## Results for crystals of four elements: formation energy, minimum optical phonon frequency, maximum zone-centre phonon frequency without LO shift and Poisson's ratio

We ran SevenNet-0 calculations in SevenNet 0.13.0 for 11 crystals of four elements, and the table gives their formation energy, minimum optical phonon frequency, maximum zone-centre phonon frequency without LO shift and Poisson's ratio.

| crystal | formation energy (eV/atom) | min. optical phonon at Γ (cm⁻¹) | max. phonon at Γ, no LO shift (cm⁻¹) | Poisson's ratio |
|---|---|---|---|---|
| ScAlIn2O6 (P-6m2) | -2.4125 | 77.93 | 686 | 0.335 |
| ZrNbW2C4 (C2/m) | -0.3445 | 40.40 | 579 | 0.391 |
| ZnCrFeHg (P4mm) | 0.2862 | 85.28 | 193 | 0.377 |
| MnInNiRh (Pmmm) | -0.2201 | 80.73 | 221 | 0.392 |
| HfTi2NbO8 (Cmm2) | -3.0285 | 74.54 | 662 | 0.322 |
| Ba3HfTi2O9 (P-3m1) | -3.2214 | -132.99 | 741 | 0.249 |
| SrTi2SnO6 (Fm-3m) | -2.7018 | -191.79 | 789 | 0.275 |
| Hf2SiGeO8 (C2/m) | -2.7590 | 76.15 | 804 | 0.285 |
| HfTi3CN3 (P4mm) | -1.6059 | 99.34 | 604 | 0.284 |
| HfTaSi2Ge2 (C2) | -0.4190 | 77.03 | 280 | 0.337 |
| Cd2Ge2N3Cl3 (R3) | -0.2121 | 46.49 | 709 | 0.353 |

The highest formation energy in the table belongs to ZnCrFeHg, at 0.2862 eV/atom. At the other end is Ba3HfTi2O9, with -3.2214 eV/atom. The formation energy and the Poisson's ratio tend to rise together: a higher formation energy usually comes with a higher Poisson's ratio. Compare ZnCrFeHg with MnInNiRh. With 0.2862 eV/atom, ZnCrFeHg has a higher formation energy than MnInNiRh (-0.2201 eV/atom), and still its Poisson's ratio of 0.377 is lower than that of MnInNiRh, which is 0.392. A mean formation energy of -2.8246 eV/atom holds for the 5 crystals that contain oxygen, compared with -0.4192 eV/atom for the others. In the table above, a negative phonon frequency stands for an imaginary one, which means the structure is not stable in this form.